## Computed lattice parameter a, lattice parameter b and formation energy of selected crystals of space group Pmmm

For 6 crystals of space group Pmmm, the table lists lattice parameter a, lattice parameter b and formation energy as calculated at the revPBE level in SIESTA.

```
crystal    a (Å)   b (Å)  formation energy (eV/atom)
Y3InN4    3.4710  4.9106                       -1.30
YAl2InN4  3.2271  4.5898                       -0.67
Al3InN4   2.9998  4.3089                       -0.73
SrCoSO    3.9553  4.1502                       -1.18
TiAlCoNi  2.9204  4.1417                       -0.49
TiAlCoIr  3.3020  4.0672                       -0.70
```

As a rule, a higher formation energy goes with a smaller lattice parameter a here, with some exceptions. YAl2InN4 and Al3InN4 go against this: YAl2InN4 has the higher formation energy of the two (-0.67 eV/atom against -0.73 eV/atom), yet its lattice parameter a is larger (3.2271 Å against 2.9998 Å). The lattice parameter a is largest for SrCoSO and smallest for TiAlCoNi.

Whether all of these crystals can be made is not something these calculations show. Some of them exist only on paper.